For 14 crystals of space group Pm-3m, the density and mean nearest-neighbour distance were calculated with WC in GPAW 26.7.0. The results are given below. No calculation is needed for the mean atomic mass, which is fixed by the formula.

```
crystal,density (g/cm³),mean nearest-neighbour distance (Å),mean atomic mass (u)
LaAl6,2.3,2.676,42.97
Mg8SiGe3,2.8,2.750,36.70
Si,2.9,2.521,28.09
Rb3BrO,3.6,2.956,70.46
Sr4SeS3,4.0,3.019,65.70
Mg3ZnO4,4.4,2.117,25.29
LaGa6,4.6,2.565,79.61
Ca3PbO,5.1,2.602,68.69
Mn3AlC,6.3,2.043,40.76
As,6.3,2.698,74.92
Ba3PbO,6.6,2.943,127.04
Sb,7.1,3.058,121.76
Sn,7.1,3.030,118.71
Lu3InC,10.3,2.553,130.35
```

At 10.3 g/cm³, the density of Lu3InC is the highest in the set. The density of LaAl6, 2.3 g/cm³, is the lowest. Ranked by density, the crystals largely follow the same ranking in mean atomic mass, but the match is not exact. The tendency does not hold for Mg3ZnO4 and LaAl6. Although Mg3ZnO4 has a higher density (4.4 g/cm³ against 2.3 g/cm³), its mean atomic mass is lower (25.29 u against 42.97 u). LaAl6 has the heavier atoms of the two and is still less dense than Mg3ZnO4. Each atom takes up more room (31.390 Å³ against 9.487 Å³), and this accounts for the difference.